Electron affinity and surface energy relative to the bulk and H2 of films with (100) faces that contain tin

This table covers 10 films with (100) faces that contain tin. For each, the electron affinity and surface energy relative to the bulk and H2 were computed with PBEsol. VASP was used.

```
crystal        crystal structure              film  electron affinity (eV)  surface energy against bulk and H2 (J/m²)
Si5Sn(100)                 I-4m2   5.9 Å, H-capped                    3.58                                        0.2
Si3Sn(100)                  Pmma   4.0 Å, H-capped                    3.23                                        0.2
Si2Sn(100)                 I-4m2   8.2 Å, H-capped                    3.75                                        0.2
SiSn(100)                   Pmm2  10.5 Å, H-capped                    3.57                                        0.2
Si3GeSn2(100)              I-4m2   6.2 Å, H-capped                    3.63                                        0.3
Si2Ge3Sn(100)              I-4m2   8.1 Å, H-capped                    3.55                                        0.3
GeSn(100)                   Pmma  10.8 Å, H-capped                    3.97                                        0.3
Ge5Sn(100)                 I-4m2   8.2 Å, H-capped                    3.76                                        0.3
SiGeSn(100)                 C2/m  18.7 Å, H-capped                    4.09                                        0.4
Ge2Sn(100)                  C2/m  12.6 Å, H-capped                    4.09                                        0.4
```

In most cases, a larger electron affinity goes with a higher surface energy relative to the bulk and H2. Exceptions may occur. Si2Sn(100) is an exception. Its electron affinity is larger than that of Si2Ge3Sn(100) (3.75 eV against 3.55 eV). Yet its surface energy relative to the bulk and H2, 0.2 J/m², is lower than that of Si2Ge3Sn(100), 0.3 J/m².

For Si5Sn(100), the electron affinity is 3.58 eV, and for Si2Ge3Sn(100), 3.55 eV. These are nearly the same. The surface energy relative to the bulk and H2 values, 0.2 J/m² and 0.3 J/m², are not. Of these crystals, 6 contain germanium. Their mean electron affinity is 3.85 eV. For the others, it is 3.53 eV.